Here we collect 6 films with (11-20) faces that contain platinum and list their minimum direct gap and electron affinity. All values were calculated with HSE06@PBE, using GPAW 26.7.0. The crystal structures were relaxed beforehand with a different method, PBEsol.

```
crystal         crystal structure                     film  minimum direct gap (eV)  electron affinity (eV)
KNaPtC2(11-20)                  –  10 Å, Na at the surface                    1.176                    2.69
K4PdPt(11-20)                R-3m                    5.4 Å                    1.494                    1.71
K2PtC2(11-20)                   –   10 Å, K at the surface                    1.513                    1.45
Cs2PtC2(11-20)              P-3m1                    8.4 Å                    1.648                    1.40
RbKPtC2(11-20)                  –  10 Å, Rb at the surface                    1.658                    1.14
CsKPtC2(11-20)                  –  10 Å, Cs at the surface                    1.801                    0.91
```

The order by minimum direct gap and the order by electron affinity are exact mirror images. If we sort the table by electron affinity, KNaPtC2(11-20) comes out on top with 2.69 eV and CsKPtC2(11-20) at the bottom with 0.91 eV.